# Calculated Young's modulus, bulk modulus and volume per atom of crystals that contain selenium

The table lists the Young's modulus, bulk modulus and volume per atom of 10 crystals that contain selenium, calculated with PET-OMAD-S in UPET 0.3.1. The mean atomic mass is not a calculated result. It follows from the formula.

| crystal | Young's modulus (GPa) | mean atomic mass (u) | bulk modulus (GPa) | volume per atom (Å³) |
|---|---|---|---|---|
| Hg2SeS (R3m) | 39 | 128 | 53.2 | 27.036 |
| ZnHg3Se4 (P-43m) | 46 | 123 | 53.7 | 27.027 |
| Hg2GeSe4 (Aem2) | 37 | 113 | 33.2 | 26.006 |
| NbAu3SeS3 (R3m) | 56 | 107 | 40.2 | 25.829 |
| LaYSe2 (P4/mmm) | 62 | 96 | 78.5 | 25.185 |
| TeSe3 (Im-3m) | 55 | 91 | 73.5 | 23.873 |
| Pd4Se5S3 (R3) | 52 | 76 | 93.8 | 18.415 |
| Li3BiSe4 (Cmmm) | 61 | 68 | 46.9 | 20.271 |
| AlGaSe3 (R3c) | 78 | 67 | 75.8 | 20.812 |
| MgZn3Cd2Se3S3 (P31m) | 59 | 65 | 59.0 | 23.096 |

- At 78 GPa, the Young's modulus of AlGaSe3 is the highest in the table. That of Hg2GeSe4, 37 GPa, is the lowest.
- There is a general tendency for the Young's modulus to decrease as the mean atomic mass increases.
- NbAu3SeS3 and Pd4Se5S3 go against this: NbAu3SeS3 has the higher mean atomic mass (107 u against 76 u), yet its Young's modulus is higher (56 GPa against 52 GPa).
- A similar mean atomic mass need not mean a similar Young's modulus: Li3BiSe4 and AlGaSe3 have mean atomic masses of 68 u and 67 u but Young's moduli of 61 GPa and 78 GPa.
- The mean Young's modulus is 41 GPa over the 3 crystals that contain mercury and 60 GPa over the remainder.